# Summary of volume per atom and density for crystals that contain tin

For 11 crystals that contain tin, the volume per atom and density were calculated with PBEsol, using Quantum ESPRESSO 7.5. The results are given in the table below. Unlike the other columns, the mean atomic mass comes from the formula alone, not from the calculations.

| crystal | volume per atom (Å³) | mean atomic mass (u) | density (g/cm³) |
|---|---|---|---|
| GeSn14C (F-43m) | 31.1 | 109.16 | 5.8 |
| SiGe4Sn3 (P-43m) | 26.5 | 84.34 | 5.3 |
| Ni6HgSn (R-3m) | 12.5 | 83.93 | 11.1 |
| SiSn (Pnnm) | 26.6 | 73.40 | 4.6 |
| SiGe2Sn (P3m1) | 24.8 | 73.01 | 4.9 |
| NbSnPb2O6 (P4/mmm) | 13.6 | 72.20 | 8.8 |
| TiSnPb2O6 (P4/mmm) | 12.8 | 67.70 | 8.8 |
| Si2Sn (P-3m1) | 23.9 | 58.29 | 4.1 |
| Ti4Sn2CN (P-3m1) | 14.3 | 56.86 | 6.6 |
| HfIn2Cu2SnO8 (Imm2) | 12.7 | 55.85 | 7.3 |
| Sr2RuSnO6 (P4/mmm) | 12.6 | 49.10 | 6.4 |

The largest volume per atom in the table belongs to GeSn14C (31.1 Å³), and the smallest belongs to Ni6HgSn (12.5 Å³). In most cases, a higher density goes together with a smaller volume per atom. One exception: GeSn14C has a higher density than Si2Sn (5.8 g/cm³ against 4.1 g/cm³), while the volume per atom of GeSn14C is larger (31.1 Å³ against 23.9 Å³). The higher density of GeSn14C comes from the mass of its atoms. Its mean atomic mass is 109.16 u, compared with 58.29 u for Si2Sn, and this outweighs the larger volume per atom of GeSn14C, because density is mass per atom divided by volume per atom. In the comparison of NbSnPb2O6 with Sr2RuSnO6, the tendency is broken as well. The density is 8.8 g/cm³ for NbSnPb2O6 and 6.4 g/cm³ for Sr2RuSnO6, so NbSnPb2O6 has the higher density. The volume per atom of NbSnPb2O6 is still larger, with 13.6 Å³ against 12.6 Å³. Although the atoms of NbSnPb2O6 take up more room than those of Sr2RuSnO6, NbSnPb2O6 is the denser crystal. Density is the mean atomic mass over the volume per atom, and the mean atomic mass of NbSnPb2O6 (72.20 u) is enough above that of Sr2RuSnO6 (49.10 u) to account for the difference. Not all of these crystals are known to be makeable. Some exist only on paper, and calculations of this kind do not settle the question.